## Formation energy, density and volume per atom computed for a set of crystals that contain thorium

This table holds the formation energy, density and volume per atom for 7 crystals that contain thorium. None of it is measured: the numbers were computed with r2SCAN+SOC, using the unnamed code.

| crystal | structure | formation energy (eV/atom) | density (g/cm³) | volume per atom (Å³) |
|---|---|---|---|---|
| ThCd2 | P6/mmm | -0.207 | 9.9 | 25.50 |
| ThPb | P4/mmm | -0.436 | 12.2 | 29.96 |
| ThBi | CsCl type | -0.625 | 12.0 | 30.45 |
| ThPb | CsCl type | -0.356 | 12.1 | 30.19 |
| ThBi | NiAs type | -0.668 | 10.4 | 35.17 |
| ThPb | I4_1/amd | -0.387 | 11.9 | 30.70 |
| ThPb | R-3m | -0.301 | 12.0 | 30.34 |

No crystal in the table has a formation energy above that of ThCd2 (-0.207 eV/atom) or below that of ThBi (NiAs type) (-0.668 eV/atom). There is a rough trend in the table: a larger volume per atom mostly comes with a lower formation energy. Take ThPb (R-3m) (volume per atom 30.34 Å³, formation energy -0.301 eV/atom) and ThPb (P4/mmm) (volume per atom 29.96 Å³, formation energy -0.436 eV/atom). The first has the larger volume per atom, but its formation energy is higher, which goes against the trend.